**Computed values of formation energy and density for crystals that contain tantalum**

The formation energy and density of 8 crystals that contain tantalum were calculated with PBEsol by means of VASP 6.6.1. The values are reported in the table below. The mean atomic mass given in the table is not a result of the calculations but follows directly from the formula.

| crystal | structure | formation energy (eV/atom) | mean atomic mass (u) | density (g/cm³) |
|---|---|---|---|---|
| La2Ta2O9 | C2/m | -2.9197 | 60.29 | 6.8 |
| TaNbSb2O10 | Pm | -2.0696 | 48.38 | 5.8 |
| Hf2TaNbWC5 | Cm | -0.6845 | 87.47 | 12.9 |
| Ta3Se8 | R-3 | -0.3824 | 106.78 | 7.6 |
| TaSiAs | P3_212 | -0.3223 | 94.65 | 10.3 |
| Ta2Al12WMo | Pmmm | -0.2551 | 60.34 | 6.6 |
| TaNb5C6 | Amm2 | -0.2190 | 59.80 | 8.8 |
| TaWMo | Amm2 | -0.1165 | 153.58 | 15.8 |

The values of the density extend from 5.8 g/cm³, obtained for TaNbSb2O10, up to 15.8 g/cm³, obtained for TaWMo. As a rule, though not without exceptions, the crystals with the higher densities are also those with the higher mean atomic masses.

The tendency does not hold for Hf2TaNbWC5 and Ta3Se8. Here Hf2TaNbWC5 has the higher density (12.9 g/cm³, against 7.6 g/cm³ for Ta3Se8), but its mean atomic mass, 87.47 u, is lower than the 106.78 u found for Ta3Se8. That Ta3Se8 is less dense than Hf2TaNbWC5, although its atoms are heavier, is due to the greater room they occupy. Each atom in Ta3Se8 takes up 23.3 Å³ on average, as against 11.2 Å³ in Hf2TaNbWC5. Another deviation is observed for TaNb5C6 and Ta2Al12WMo. Of the two, the higher density belongs to TaNb5C6, at 8.8 g/cm³ against 6.6 g/cm³, whereas the mean atomic mass of TaNb5C6 is lower, at 59.80 u against 60.34 u. The lower density of Ta2Al12WMo, whose atoms are the heavier, is explained by the volume per atom. For Ta2Al12WMo it amounts to 15.2 Å³, whereas for TaNb5C6 it is 11.3 Å³. When the 3 crystals that contain tungsten are taken separately, their densities average 11.8 g/cm³. The other crystals average 7.9 g/cm³.